Computed defect formation energy and maximum shift of a host atom of selected point defects in crystals that contain yttrium

The table below gives the defect formation energy and maximum shift of a host atom of 8 point defects in crystals that contain yttrium, all calculated with SevenNet-0 in SevenNet 0.13.0.

```
crystal   crystal structure                                     defect  defect formation energy (eV)  max. shift of a host atom (Å)
LaYTa2O8                 P2          Ta interstitial, cell of 25 atoms                           4.8                           0.41
LaYO3                  P3m1          La interstitial, cell of 31 atoms                           4.6                           0.49
Y2TaNbO8                 C2          Nb interstitial, cell of 25 atoms                           3.8                           0.36
YTaGe2O8              I-4m2  O vacancy (site 1 of 2), cell of 35 atoms                           3.2                           0.38
YAl2Ge2               P-3m1                Y vacancy, cell of 29 atoms                           2.2                           0.07
Y2ZnRh               P4/mmm               Rh vacancy, cell of 31 atoms                           2.0                           0.11
Y2PCl3               P4/mmm           P interstitial, cell of 25 atoms                           1.3                           0.28
YScInN3                P3m1           H interstitial, cell of 25 atoms                           1.0                           0.08
```

A larger maximum shift of a host atom generally goes with a higher defect formation energy in this table, with some exceptions. One exception is the P interstitial in Y2PCl3: its maximum shift of a host atom of 0.28 Å is larger than the 0.07 Å of the Y vacancy in YAl2Ge2, but its defect formation energy, 1.3 eV, is lower than that of the Y vacancy in YAl2Ge2, 2.2 eV.

Defect energies are given for neutral defects, with atoms exchanged with the pure elements.